# Ionisation energy and band gap of films that contain fluorine: calculated values

Below are calculated values of ionisation energy and band gap for 11 films that contain fluorine. All calculations used LDA in GPAW 26.7.0.

```
crystal          crystal structure                     film  ionisation energy (eV)  band gap (eV)
BaCuTeF(100)                P4/nmm                    6.5 Å                    3.19            0.8
ZnCdPF(11-20)                P-6m2                    6.1 Å                    5.65            0.9
RbAgF2(001)                      –  11 Å, Ag at the surface                    6.76            1.6
CaHfO2F2(11-20)                R3m                    3.7 Å                    6.52            4.7
RbGaF4(100)                  I-4m2                    7.4 Å                    8.97            5.0
RbF(001)                 rock salt                   10.9 Å                    6.06            5.1
RbKF2(001)                       –   11 Å, K at the surface                    6.48            5.4
SrF2(110)                 fluorite                   12.0 Å                    6.82            5.8
Sr2CaF6(11-20)               P-3m1                    7.9 Å                    6.93            5.8
CaF2(311)                 fluorite                    9.7 Å                    7.71            6.0
Cs2ZrF6(10-10)               P-3m1                   16.1 Å                    7.62            6.9
```

As a rule, the ionisation energy is higher for the crystals whose band gap is larger. One exception is SrF2(110) against RbGaF4(100): SrF2(110) has the larger band gap (5.8 eV against 5.0 eV), yet its ionisation energy is lower (6.82 eV against 8.97 eV). Of all entries, RbGaF4(100) has the highest ionisation energy (8.97 eV). The lowest belongs to BaCuTeF(100) (3.19 eV).